Calculated ionisation energy, minimum direct gap and electron affinity of sheets that contain indium

For 7 sheets that contain indium, the table shows ionisation energy, minimum direct gap and electron affinity. These are results of PBE+D3 calculations run in CP2K. The structures used here were relaxed in advance at the PBE+D3(BJ) level.

| crystal | form | ionisation energy (eV) | minimum direct gap (eV) | electron affinity (eV) |
|---|---|---|---|---|
| In2Sb2Te3Se3 | 2 layers | 5.4 | 0.5 | 4.999 |
| InCuP2Se6 | 2 layers | 5.8 | 0.8 | 5.019 |
| In2S3 | 2 layers | 6.8 | 1.0 | 5.972 |
| InTe | turned 180°, Te over In | 5.1 | 1.1 | 4.089 |
| InSe | 4 layers | 5.5 | 1.4 | 4.197 |
| GaInS2 | 2 layers | 6.0 | 1.6 | 4.493 |
| InClO | single layer | 7.7 | 2.9 | 5.086 |

- The ionisation energy and the electron affinity broadly rise together in this table.
- InSe goes against this. Its ionisation energy is higher than that of In2Sb2Te3Se3 (5.5 eV against 5.4 eV), yet its electron affinity is smaller (4.197 eV against 4.999 eV).
- The electron affinity ranges from 4.089 eV for InTe to 5.972 eV for In2S3.